Computed Young's modulus, density and bulk modulus across crystals that contain titanium

We calculate Young's modulus, density and bulk modulus for 7 crystals that contain titanium with PBEsol, using the unnamed plane-wave code, and list them below.

| crystal | Young's modulus (GPa) | density (g/cm³) | bulk modulus (GPa) |
|---|---|---|---|
| ZrTiGe (P4/nmm) | 111.4 | 6.5 | 119.85 |
| Ce3TiO8 (C2/m) | 126.8 | 6.8 | 200.00 |
| TiAlCu (half-Heusler) | 162.1 | 4.8 | 119.89 |
| TiMoGe (P-62m) | 177.9 | 7.8 | 186.53 |
| TiNbAl12W2 (I4/mmm) | 239.0 | 5.7 | 138.39 |
| ZrTiWSi6 (P2) | 318.6 | 6.3 | 172.15 |
| HfTi3CN3 (P4mm) | 464.3 | 7.7 | 274.77 |

Of all entries, TiMoGe has the highest density, 7.8 g/cm³, and TiAlCu the lowest, 4.8 g/cm³. Crystals with a higher bulk modulus tend to have a higher density as well.

Compare TiNbAl12W2 with ZrTiGe: the bulk modulus of TiNbAl12W2 is higher at 138.39 GPa (against 119.85 GPa), but its density of 5.7 g/cm³ is lower than the 6.5 g/cm³ of ZrTiGe. With almost equal bulk moduli (119.85 GPa and 119.89 GPa), ZrTiGe and TiAlCu still differ clearly in density: 6.5 g/cm³ against 4.8 g/cm³.